Entries: 16 lithium-doped crystals. For each, substitution energy and density of states near the Fermi level as calculated with PBEsol (GPAW).

| crystal | crystal structure | defect | substitution energy (eV) | DOS within 0.4 eV of the Fermi level (states/eV per atom) |
|---|---|---|---|---|
| Cu | fcc | Li-doped, cell of 27 atoms | -0.1 | 0.29 |
| Ca2NiH4 | Cmmm | Li-doped, cell of 28 atoms | 0.8 | 0.28 |
| TiAg | P4/nmm | Li-doped, cell of 32 atoms | 0.0 | 0.56 |
| MgScB4 | Pmmm | Li-doped, cell of 24 atoms | 0.4 | 0.19 |
| CoNi3Si8 | Cmmm | Li-doped, cell of 24 atoms | 2.8 | 0.24 |
| SnC | R-3m | Li-doped, cell of 28 atoms | -0.5 | 0.17 |
| In | I4/mmm | Li-doped, cell of 32 atoms | -0.5 | 0.43 |
| Zn2C | rutile | Li-doped, cell of 24 atoms | -0.6 | 0.15 |
| Al5Cd2 | I4/mmm | Li-doped, cell of 35 atoms | -0.8 | 0.37 |
| Cu3Se2 | P-42_1m | Li-doped, cell of 30 atoms | -1.3 | 0.55 |
| Al5Cu | Cmmm | Li-doped, cell of 36 atoms | 0.0 | 0.35 |
| GaCo3 | P6_3/mmc | Li-doped, cell of 24 atoms | 1.4 | 1.27 |
| ZnCu | CsCl type | Li-doped, cell of 32 atoms | 0.0 | 0.26 |
| Ti2Zn3Ge3 | C2/m | Li-doped, cell of 24 atoms | 0.0 | 0.45 |
| Al2Cu | I4/mcm | Li-doped, cell of 24 atoms | 0.7 | 0.34 |
| Cu4Pd | P4_2/m | Li-doped, cell of 40 atoms | -0.4 | 0.32 |

No clear relation between substitution energy and density of states near the Fermi level in this table.

The defects considered carry no charge, and their energies assume atoms exchanged with the pure elements.